# Results for films that contain palladium: work function and density of states near the Fermi level

The table below lists the work function and density of states near the Fermi level of 16 films that contain palladium. I calculated all values with PW91 in VASP 6.6.1. The geometries come from a prior relaxation with PBEsol.

| crystal | crystal structure | film | work function (eV) | DOS within 0.2 eV of the Fermi level (states/eV per atom) |
|---|---|---|---|---|
| Ni3PdPt(100) | – | 7 Å, Pt at the surface | 5.332 | 1.75 |
| Ni3Pd2(100) | – | 7 Å, Pd at the surface | 4.963 | 1.67 |
| Ni3AuPd(100) | – | 7 Å, Au at the surface | 5.052 | 1.66 |
| Pd3Ir(010) | P2_1/m | 7.7 Å | 5.221 | 1.63 |
| NiPd(10-10) | R-3m | 6.1 Å | 4.977 | 1.63 |
| InNi3Pd(100) | – | 7 Å, In at the surface | 4.415 | 1.40 |
| Co2Pd(0001) | – | 12 Å, Pd at the surface | 5.054 | 0.91 |
| PdPtGe2(100) | Pmn2_1 | 9.1 Å | 4.754 | 0.48 |
| TiPdSi2(100) | Pmn2_1 | 7.8 Å | 4.451 | 0.47 |
| PdSe2(100) | Pa-3 | 12.6 Å | 4.889 | 0.46 |
| PdPtSiGe(100) | Pmn2_1 | 8.9 Å | 4.774 | 0.42 |
| Ni2PdSi3(001) | – | 8 Å, Pd at the surface | 4.636 | 0.41 |
| Pd3P(010) | Pnma | 7.4 Å | 4.754 | 0.37 |
| Li2InPd(110) | F-43m | 4.5 Å | 3.656 | 0.36 |
| Ni2Pd3PtSi3(010) | Amm2 | 21.1 Å | 4.741 | 0.26 |
| Li4NiPdAs4(100) | C2/m | 18.9 Å | 3.362 | 0.20 |

In most cases, the crystal with the higher density of states near the Fermi level also has the larger work function. One counterexample is InNi3Pd(100) compared with PdPtSiGe(100). Its density of states near the Fermi level is higher (1.40 states/eV per atom versus 0.42 states/eV per atom), while its work function is smaller (4.415 eV versus 4.774 eV). The work function is largest for Ni3PdPt(100), with 5.332 eV, and smallest for Li4NiPdAs4(100), with 3.362 eV.